The table lists degree of spin polarisation near the Fermi level, density of states near the Fermi level and net spin moment per atom for 9 crystals of three elements, calculated with RPBE in GPAW 26.7.0. All geometries come from an earlier relaxation with PBE. The mean atomic mass is not a calculated result. It follows from the formula.

```
crystal	degree of spin polarisation (%)	DOS within 0.2 eV of the Fermi level (states/eV per atom)	net moment per atom (μB)	mean atomic mass (u)
TiVO4 (Cmmm)	99.87	0.5	0.166	27.13
LaTiO3 (P3m1)	99.28	0.5	0.200	46.95
VCo2Sn (Heusler)	94.98	0.9	0.750	71.88
Fe5Ni3Pt2 (R-3m)	77.06	1.3	1.760	84.55
Fe4Co3Ni (P4/mmm)	70.14	1.0	2.145	57.36
Fe2NiPt3 (P2/m)	56.61	0.9	1.314	125.94
SrRuO3 (I4/mcm)	37.90	0.4	0.373	47.34
Mn3ZnC (Pm-3m)	37.80	0.6	1.367	48.44
CrMoTe6 (Fm-3m)	13.50	1.3	0.258	114.19
```

Among the 3 crystals that contain oxygen, the mean density of states near the Fermi level is 0.5 states/eV per atom. Among the others it is 1.0 states/eV per atom. The mean atomic mass and the density of states near the Fermi level tend to rise together: a higher mean atomic mass mostly comes with a higher density of states near the Fermi level. Fe2NiPt3 does not fit this trend. Its mean atomic mass is higher than that of Fe5Ni3Pt2 (125.94 u against 84.55 u), yet its density of states near the Fermi level is lower (0.9 states/eV per atom against 1.3 states/eV per atom).